# Crystals that contain tin: volume per atom, formation energy and density

Calculated here with r2SCAN in GPAW: volume per atom, formation energy and density of 15 crystals that contain tin, one row per crystal. The mean atomic mass is not a calculated result but follows directly from the formula.

```
crystal        structure  volume per atom (Å³)  mean atomic mass (u)  formation energy (eV/atom)  density (g/cm³)
CdAuSn          P6_3/mmc                  22.0                 142.7                      0.0226             10.8
Co3PtSi2Sn2           Pm                  15.0                  83.2                     -0.0992              9.2
InCu2Sn             Cmmm                  17.6                  90.2                      0.2122              8.5
AgSn           NiAs type                  23.1                 113.3                      0.0968              8.1
Zr3TiPd4Sn4        P-43m                  21.0                 101.8                     -0.8071              8.1
Ba2SnPbO6          Fm-3m                  14.9                  69.7                     -2.1777              7.8
GeSn           NiAs type                  24.2                  95.7                      0.3018              6.6
Sn6Pb2Te2Se5S         Pm                  29.5                 113.0                     -0.4439              6.4
Ca2SnPbO6          Fm-3m                  13.7                  50.2                     -1.9937              6.1
GeSnC               P3m1                  20.9                  67.8                      1.5116              5.4
Si2Ge3Sn2C            Pm                  21.4                  65.4                      0.2413              5.1
MgSnB2O6             R-3                   9.6                  26.1                     -2.5158              4.5
Ge2SnS3               Cm                  22.7                  60.0                     -0.2648              4.4
SiSnP2             I-42d                  21.7                  52.2                      0.0591              4.0
CsSnBr2Cl         P4/mmm                  37.9                  89.4                     -1.5224              3.9
```

Crystals with a higher density tend to have a higher mean atomic mass as well, though not in every case. Not every pair follows the tendency. The density of Ca2SnPbO6 is higher than that of CsSnBr2Cl (6.1 g/cm³ versus 3.9 g/cm³), while its mean atomic mass of 50.2 u is lower than the 89.4 u of CsSnBr2Cl.

Volume per atom explains it. At 37.9 Å³ for CsSnBr2Cl against 13.7 Å³ for Ca2SnPbO6, the extra room outweighs the heavier atoms of CsSnBr2Cl, leaving it less dense. Looking down the density column, the values run from 3.9 g/cm³ for CsSnBr2Cl to 10.8 g/cm³ for CdAuSn.